The table lists the density of states near the Fermi level and defect formation energy of 13 point defects in crystals that contain silver, calculated with PBEsol in SIESTA.

| crystal | crystal structure | defect | DOS within 0.4 eV of the Fermi level (states/eV per atom) | defect formation energy (eV) |
|---|---|---|---|---|
| TiTaAl3Ag3 | Pmm2 | Ta-on-Ag antisite (next to 4 Ag, 6 Al, 2 Ta and 2 Ti), cell of 32 atoms | 0.68 | -0.27 |
| MgCdAg2 | Heusler | Mg-on-Cd antisite, cell of 32 atoms | 0.28 | -0.21 |
| Li3Ag | Fm-3m | Ag-on-Li antisite (next to 8 Li), cell of 32 atoms | 0.36 | 0.21 |
| Fe3Ag | Cu3Au type | Fe-on-Ag antisite, cell of 32 atoms | 0.97 | 0.74 |
| Ag2F | CdI2 type | Ag vacancy, cell of 26 atoms | 0.12 | 0.89 |
| LiAg3 | P6_3/mmc | Ag vacancy, cell of 23 atoms | 0.28 | 1.08 |
| In2Ag9Sn | Cmmm | In vacancy, cell of 23 atoms | 0.30 | 1.27 |
| AgAu2 | P-3m1 | O interstitial, cell of 28 atoms | 0.30 | 1.48 |
| Ag3Pt | Cu3Au type | Ag vacancy, cell of 31 atoms | 0.34 | 1.51 |
| ZnAgPt2 | Pmmm | Pt vacancy, +1% biaxial strain in the (100) plane, cell of 31 atoms | 0.39 | 1.58 |
| Mg6AgAu | P4/mmm | Au vacancy, cell of 31 atoms | 0.33 | 2.18 |
| CaAg | Cmcm | Ca vacancy, cell of 23 atoms | 0.51 | 2.52 |
| TaAgS3 | Cmcm | Ta vacancy, cell of 29 atoms | 0.32 | 5.80 |

The Ta vacancy in TaAgS3 has the highest defect formation energy in the table, at 5.80 eV, and the Ta-on-Ag antisite in TiTaAl3Ag3 the lowest, at -0.27 eV. These results do not tie the density of states near the Fermi level to the defect formation energy in any consistent way. The energies listed are for neutral defects, with the pure elements as the source and sink of atoms.